# Crystals that contain copper: degree of spin polarisation near the Fermi level, volume per atom and net spin moment per atom

The table below lists the degree of spin polarisation near the Fermi level, volume per atom and net spin moment per atom of 6 crystals that contain copper, all calculated with r2SCAN in VASP 6.6.1. One limitation is that calculations like this say nothing about whether each crystal can be made. Some are so far only on paper.

```
crystal     structure  degree of spin polarisation (%)  volume per atom (Å³)  net moment per atom (μB)
ZnCuO2       I4_1/amd                             98.5                   9.6                      0.25
Co2NiCu3        P-3m1                             46.5                  11.3                      0.66
CoCu3           Fm-3m                             33.6                  11.6                      0.48
Ti2Cu5AgW2       P4mm                              8.9                  14.1                      0.06
InNi3Cu3Sn       Pmm2                             34.7                  15.0                      0.09
CoCu2SnSe4      I-42m                              8.2                  22.6                      0.37
```

Crystals with a larger volume per atom mostly have a lower degree of spin polarisation near the Fermi level. One case that goes against this is InNi3Cu3Sn compared with CoCu3. With a volume per atom of 15.0 Å³ against 11.6 Å³, InNi3Cu3Sn has the larger volume per atom, but its degree of spin polarisation near the Fermi level of 34.7 % is higher than the 33.6 % of CoCu3. Looking at the volume per atom, the two ends are CoCu2SnSe4 (22.6 Å³) and ZnCuO2 (9.6 Å³).